For 16 crystals of space group R32, we calculated formation energy and volume per atom with LDA as implemented in VASP, and the results are collected below.

```
crystal,formation energy (eV/atom),volume per atom (Å³)
Zr3Ti3Hg2,-0.24,18.471
Mg5Pb,-0.04,22.491
GaInO3,-2.05,10.907
KLiNb2S6,-1.02,20.205
Ta2WN3,-1.23,10.309
AlGaO3,-2.86,8.921
W5Mo3,0.09,15.552
Co5Mo3,0.04,11.766
Ru5Mo3,0.15,14.101
LaYAl2O6,-3.77,10.210
Ta2NbN3,-1.58,10.503
MgHfAl2O6,-3.42,9.106
LaLuAl2O6,-3.76,10.069
SrHfAl2O6,-3.47,9.866
BaHfAl2O6,-3.35,10.426
CaHfAl2O6,-3.54,9.470
```

On the whole, the formation energy follows the volume per atom: a crystal with a larger volume per atom usually has a higher formation energy. Look at LaYAl2O6 and AlGaO3 to see that the rule is not strict: LaYAl2O6 has a larger volume per atom (10.210 Å³ against 8.921 Å³), but a lower formation energy (-3.77 eV/atom against -2.86 eV/atom). At one end of the formation energy range we find Ru5Mo3 with 0.15 eV/atom, and at the other end LaYAl2O6 with -3.77 eV/atom. The volume per atom hardly separates Ta2WN3 (10.309 Å³) from LaYAl2O6 (10.210 Å³), while the formation energy does: -1.23 eV/atom for Ta2WN3, -3.77 eV/atom for LaYAl2O6. A mean formation energy of -3.45 eV/atom holds for the 7 crystals that contain aluminium, while the rest average -0.65 eV/atom. Whether all of these crystals can be made is not something these calculations show. A few of them exist only on paper.